SIESTA calculations at the PW91 level gave the density, band gap, effective electron mass and volume per atom of 12 crystals that contain iodine shown in the table.

| crystal | density (g/cm³) | band gap (eV) | electron mass (mₑ) | volume per atom (Å³) |
|---|---|---|---|---|
| Li4H3IO3 (P2_1/m) | 2.2 | 4.422 | 0.5 | 13.91 |
| KIO4 (I4_1/a) | 3.5 | 1.829 | 0.8 | 17.98 |
| Mg2AsI (P3m1) | 3.7 | 1.506 | 0.1 | 27.89 |
| Na5I2Cl3 (C2/m) | 2.8 | 3.559 | 0.3 | 28.09 |
| NaI (CsCl type) | 3.8 | 2.348 | 0.2 | 32.62 |
| Cs2HgPdICl5 (I4mm) | 4.3 | 1.038 | 0.7 | 33.55 |
| NaI (rock salt) | 3.6 | 3.788 | 0.3 | 34.72 |
| Cs2HgPdI3Cl3 (Fmm2) | 4.6 | 0.934 | 1.0 | 38.06 |
| Na3CuI4 (P-43m) | 3.4 | 2.360 | 0.3 | 39.40 |
| Cs2HgPdI5Cl (Fmm2) | 5.0 | 0.739 | 0.4 | 41.68 |
| Na3LiI4 (P-43m) | 2.8 | 4.024 | 0.4 | 42.93 |
| Cs2HgPdI6 (I4/mmm) | 5.1 | 0.591 | 0.3 | 43.60 |

Li4H3IO3 has the largest band gap (4.422 eV) and Cs2HgPdI6 the smallest (0.591 eV). For most crystals in the table, a larger band gap corresponds to a lower density. NaI (rock salt) has a larger band gap than Na3CuI4 (3.788 eV against 2.360 eV), but its density is higher (3.6 g/cm³ against 3.4 g/cm³). Of the crystals in the table, 4 contain palladium. Their mean band gap is 0.826 eV, while that of the others is 2.979 eV.

Measured band gaps are usually larger than those calculated with PW91. It is known that PW91 slightly overestimates volumes compared with measurements. The densities are therefore slightly too low. Calculations of this kind do not show whether all of these crystals can be made. Some of them exist only on paper.